The following table holds the Young's modulus, bulk modulus and density of 20 crystals that contain zirconium. All values come from calculations with MACE-MPA-0 in MACE 0.3.16.

| crystal | Young's modulus (GPa) | bulk modulus (GPa) | density (g/cm³) |
|---|---|---|---|
| Zr3HfO8 (C222) | 98 | 156 | 5.418 |
| ZrSn3S8 (R-3m) | 56 | 37 | 4.032 |
| Zr2InMo2Te8 (Imm2) | 56 | 42 | 6.709 |
| ZrCrRu2 (P4/mmm) | 174 | 200 | 9.246 |
| CaLa2ZrO6 (P2_1/c) | 149 | 127 | 5.630 |
| Zr4MnAl7 (Amm2) | 176 | 116 | 4.832 |
| ZrHfTeSO2 (P2_1) | 79 | 111 | 7.613 |
| LiZrTiBiO6 (Cm) | 61 | 50 | 4.850 |
| Zr2CrN (P6_3/mmc) | 113 | 73 | 6.443 |
| Zr5C2N3 (R-3m) | 414 | 258 | 6.919 |
| SrZrGa2Ag2 (Imm2) | 85 | 64 | 6.747 |
| BaZrNi8Sn2 (Cmmm) | 123 | 120 | 8.188 |
| ZrAlInNi2 (Cmmm) | 103 | 109 | 7.171 |
| Zr2WC3 (I4/mmm) | 496 | 316 | 9.221 |
| ZrV3N4 (Cmmm) | 241 | 241 | 6.546 |
| ZrHf2TiN4 (Cm) | 344 | 264 | 10.096 |
| ZrHf2S3 (R32) | 243 | 169 | 8.703 |
| Zr3TiAl3Ga (Pm) | 146 | 108 | 5.322 |
| ZrSi5N8 (R-3m) | 436 | 251 | 4.326 |
| Zr2HfTaN4 (P4mm) | 281 | 280 | 10.536 |

The 6 crystals that contain nitrogen have a mean Young's modulus of 305 GPa, and the others have one of 146 GPa. The bulk modulus and the Young's modulus tend to move together: where the bulk modulus is higher, the Young's modulus is usually higher too. A case that does not fit is the comparison of Zr3HfO8 (bulk modulus 156 GPa, Young's modulus 98 GPa) with Zr3TiAl3Ga (bulk modulus 108 GPa, Young's modulus 146 GPa), where the higher bulk modulus is accompanied by a lower Young's modulus.